### Tellurium-doped crystals: distance to the site's neighbours and maximum gap near the Fermi level

For 8 tellurium-doped crystals we computed the distance to the site's neighbours and maximum gap near the Fermi level at the PBEsol level in VASP. The results are given in the following table.

| crystal | crystal structure | defect | mean distance to neighbours (Å) | max. gap near the Fermi level (eV) |
|---|---|---|---|---|
| Sr4As2O | I4/mmm | Te-doped, cell of 35 atoms | 3.455 | 1.2 |
| CdSe | zinc blende | Te-doped, cell of 32 atoms | 2.779 | 0.5 |
| CaZn2P2 | P-3m1 | Te-doped, cell of 30 atoms | 2.756 | 0.7 |
| Al2SbAs | P-4m2 | Te-doped, cell of 32 atoms | 2.751 | 0.7 |
| CsAgBr2 | Cmcm | Te-doped, cell of 32 atoms | 2.746 | 1.5 |
| AlGa2As3 | P3m1 | Te-doped, cell of 24 atoms | 2.703 | 0.5 |
| Al2GaAs3 | Imm2 | Te-doped, cell of 30 atoms | 2.699 | 1.3 |
| Ga4As3P | P-43m | Te-doped, cell of 32 atoms | 2.699 | 0.6 |

For Te-doped Al2SbAs the distance to the site's neighbours is 2.751 Å and for Te-doped CsAgBr2 it is 2.746 Å, which is nearly the same. The maximum gaps near the Fermi level differ clearly, though, at 0.7 eV and 1.5 eV. The maximum gap near the Fermi level does not follow the distance to the site's neighbours in any obvious way here.